# Distance to the site's neighbours and change in volume per atom of point defects in crystals that contain oxygen

Listed below are the distance to the site's neighbours and change in volume per atom of 11 point defects in crystals that contain oxygen. The values were calculated with VASP at the PBEsol level.

| crystal | crystal structure | defect | mean distance to neighbours (Å) | change in volume (%) |
|---|---|---|---|---|
| K2TaNbO6 | Pm | 8.33% P | 2.45 | 9.58 |
| Mg2ZnO3 | C2/m | Au-doped, cell of 36 atoms | 2.28 | 2.94 |
| MgO | rock salt | 3.7% Au | 2.26 | 1.99 |
| NaScO2 | I4_1/amd | Lu-doped, cell of 32 atoms | 2.24 | 1.63 |
| In2O3 | R-3c | 16.7% N | 2.23 | 1.64 |
| BaSrZr2O6 | Imm2 | 8.33% F | 2.21 | 0.97 |
| Zr3HfO8 | Pmm2 | 12.5% N | 2.13 | 2.50 |
| RbKSn2O3 | R-3m | 25% Sb, +1% biaxial strain in the (0001) plane | 2.02 | -1.38 |
| SrTiO3 | cubic perovskite | Ga-doped, cell of 35 atoms | 1.97 | 0.11 |
| BaSrTi2O6 | I4mm | Fe-doped, cell of 30 atoms | 1.91 | -2.19 |
| CsIO3 | R3m | 14.3% Si, −1.6% biaxial strain in the (0001) plane | 1.58 | 0.41 |

In most cases, the change in volume per atom is larger where the distance to the site's neighbours is larger. One counterexample is found in Lu-doped NaScO2, whose distance to the site's neighbours is larger than that of Zr3HfO8 with 12.5% N (2.24 Å against 2.13 Å) while its change in volume per atom is smaller (1.63 % against 2.50 %). The distances to the site's neighbours range from 1.58 Å for CsIO3 with 14.3% Si to 2.45 Å for K2TaNbO6 with 8.33% P.